Below are the volume per atom and formation energy of 11 crystals that contain nitrogen. They were calculated with LDA. The program was VASP 6.6.1. The mean atomic mass is not a result of the calculations. It follows from the formula of each crystal.

```
crystal,structure,volume per atom (Å³),mean atomic mass (u),formation energy (eV/atom)
AlGa2SbN4,Pm,12.165,43.03,-0.5429
B4SbN3,P-6m2,12.129,25.88,1.0843
GaIn5N6,P31m,14.354,60.66,-0.2866
TaMo5N6,C2/m,9.805,62.06,-0.9405
Si3Ge3N8,R3,10.259,29.59,-0.8546
MoN,P6_3/mmc,9.691,54.98,-0.8447
Ga6SbN5,Cm,13.313,50.84,-0.4429
TaV2N3,P-6m2,9.035,54.14,-1.5377
ZrMo2N3,P6_322,10.347,54.19,-1.1724
LiHgN,half-Heusler,12.924,73.85,0.1350
Sc2BN3,C2/m,9.925,23.79,-1.2278
```

The table shows a tendency. The formation energy mostly grows with the volume per atom. Ga6SbN5 and B4SbN3 go against this tendency. The volume per atom of Ga6SbN5 is larger, at 13.313 Å³ against 12.129 Å³. Yet its formation energy is lower, at -0.4429 eV/atom against 1.0843 eV/atom. The volume per atom is almost equal for AlGa2SbN4 (12.165 Å³) and B4SbN3 (12.129 Å³). The formation energy is not. It is -0.5429 eV/atom for AlGa2SbN4 and 1.0843 eV/atom for B4SbN3.